## Point defects in crystals that contain zinc: change in volume per atom and distance to the site's neighbours

For 11 point defects in crystals that contain zinc, the change in volume per atom and distance to the site's neighbours were calculated with PW91. The calculations were run in SIESTA 5.4.2, and the results are collected in the table below.

| crystal | crystal structure | defect | change in volume (%) | mean distance to neighbours (Å) |
|---|---|---|---|---|
| ZnPbO2 | P4/nmm | 25% Al, +2% biaxial strain in the (001) plane | 0.491 | 1.92 |
| ZnCdO2 | P3m1 | Mn-doped, cell of 36 atoms | 0.474 | 2.07 |
| RbZnF3 | cubic perovskite | Cd-doped, cell of 40 atoms | 2.908 | 2.21 |
| Zn2HgS3 | P6_3mc | Al-doped, cell of 36 atoms | −0.522 | 2.31 |
| ZnS | Imm2 | 25% P, +0.75% biaxial strain in the (110) plane | 0.422 | 2.33 |
| Zn8SeS7 | Pm | 12.5% Al | 2.118 | 2.34 |
| ZnHgSe2 | R3m | Ga-doped, −1% biaxial strain in the (0001) plane, cell of 28 atoms | −0.266 | 2.49 |
| CdZnS2 | P3m1 | Mg-doped, cell of 36 atoms | 0.962 | 2.50 |
| Zn5Hg3Se8 | Pm | 12.5% As | −0.635 | 2.55 |
| MgZn2Cd3S6 | P3m1 | In-doped, cell of 36 atoms | 1.128 | 2.61 |
| Li2ZnCdP2 | R3m | 25% Bi | 4.557 | 3.00 |

No clear trend connects the distance to the site's neighbours with the change in volume per atom here. The distance to the site's neighbours hardly separates Al-doped Zn2HgS3 (2.31 Å) from Zn8SeS7 with 12.5% Al (2.34 Å). The change in volume per atom does, with −0.522 % against 2.118 %. The distance to the site's neighbours ranges from 1.92 Å for ZnPbO2 with 25% Al to 3.00 Å for Li2ZnCdP2 with 25% Bi.